This table presents the minimum direct gap, effective hole mass and effective electron mass of 8 crystals of three elements. The values were computed with PBEsol using GPAW 26.7.0 with local orbitals. The underlying structures are those obtained from an earlier relaxation with r2SCAN. The mean atomic mass is not a result of the calculations but follows directly from the chemical formula.

```
crystal           minimum direct gap (eV)  mean atomic mass (u)  hole mass (mₑ)  electron mass (mₑ)
TlPbI3 (Cmcm)                        2.03                   158           0.754               0.330
Zn5Te4Se (Cm)                        1.05                    92           0.193               0.082
ZnHgS2 (Cm)                          0.41                    83           0.161               0.063
NaInSe2 (I-42d)                      1.41                    74           0.498               0.207
Be4Te3Se (P-4m2)                     3.15                    62           0.295               0.286
InAsS4 (I-4)                         2.23                    53           0.943               0.920
NaInS2 (I-42d)                       1.95                    50           0.639               0.298
Li2HCl (R-3m)                        3.96                    13           0.751               0.417
```

The minimum direct gap is largest for Li2HCl, with 3.96 eV, and smallest for ZnHgS2, with 0.41 eV. As a rule, those crystals whose effective electron mass is larger also have a minimum direct gap that is larger. Not every pair follows the trend. TlPbI3, whose effective electron mass is larger than that of Be4Te3Se (0.330 mₑ versus 0.286 mₑ), has a minimum direct gap of 2.03 eV, which is smaller than the 3.15 eV found for Be4Te3Se.